Calculated values of densities of states near the Fermi level for 8 crystals of space group P3m1 are collected in the table. The calculations used MS2 in GPAW. All structures come from an earlier relaxation with PBE+D3(BJ), a different method. The mean atomic mass is not a result of the calculations but follows directly from the formula.

```
crystal     DOS within 0.2 eV of the Fermi level (states/eV per atom)  mean atomic mass (u)
ZrTeSe                                                           0.22                 99.27
VAsBr                                                            0.36                 68.59
VAsCl                                                            0.48                 53.77
VAsF                                                             0.55                 48.29
ScTaTe2Se2                                                       0.64                106.51
Re2Te2SeS                                                        0.76                123.11
NbSbI                                                            0.83                113.86
NbBiI                                                            1.06                142.93
```

Looking at the density of states near the Fermi level alone, the range runs from 0.22 states/eV per atom for ZrTeSe to 1.06 states/eV per atom for NbBiI. A tendency is clear: where the density of states near the Fermi level is higher, the mean atomic mass is mostly higher too. Compare VAsF with ZrTeSe: VAsF has the higher density of states near the Fermi level, 0.55 states/eV per atom against 0.22 states/eV per atom, and still its mean atomic mass (48.29 u) is lower than that of ZrTeSe (99.27 u).